**Worked example with crystals of two elements and their band gap and electronic permittivity**

For this exercise we took 11 crystals of two elements and calculated their band gap and electronic permittivity with LDA, using VASP. The results are in the table. All structures had been relaxed with r2SCAN before we ran the calculations described here. Unlike the other columns, the mean atomic mass needed no calculation. We worked it out from the formula.

| crystal | structure | band gap (eV) | electronic relative permittivity | mean atomic mass (u) |
|---|---|---|---|---|
| SiO2 | C222_1 | 5.49 | 2.24 | 20.03 |
| SiO2 | P3_221 | 5.71 | 2.49 | 20.03 |
| SrO2 | Cmcm | 2.32 | 2.88 | 39.87 |
| LiC | Immm | 3.21 | 3.32 | 9.48 |
| SnO2 | P3_221 | 1.74 | 3.78 | 50.24 |
| MgH2 | rutile | 3.39 | 4.21 | 8.77 |
| MgH2 | Pbcn | 3.28 | 4.31 | 8.77 |
| GeO2 | rutile | 1.74 | 4.32 | 34.88 |
| Mg3N2 | R-3c | 1.35 | 6.02 | 20.19 |
| MgSe | NiAs type | 2.19 | 6.77 | 51.64 |
| SiC | wurtzite | 2.14 | 7.05 | 20.05 |

The electronic permittivity was highest for SiC at 7.05 and lowest for SiO2 (C222_1) at 2.24. As a rule, a larger band gap went along with a lower electronic permittivity in this table. The rule was a tendency, and it had exceptions. Not all crystals followed this. Compared with SrO2, MgH2 (rutile) had a larger band gap, 3.39 eV against 2.32 eV, and still a higher electronic permittivity, 4.21 against 2.88. A second case that broke the pattern involved MgSe and SnO2. For MgSe we obtained a band gap of 2.19 eV and an electronic permittivity of 6.77, and for SnO2 a band gap of 1.74 eV and an electronic permittivity of 3.78. So MgSe had the larger band gap, but its electronic permittivity was higher. The 5 crystals that contain oxygen had a mean electronic permittivity of 3.14. For the other crystals the mean was 5.28.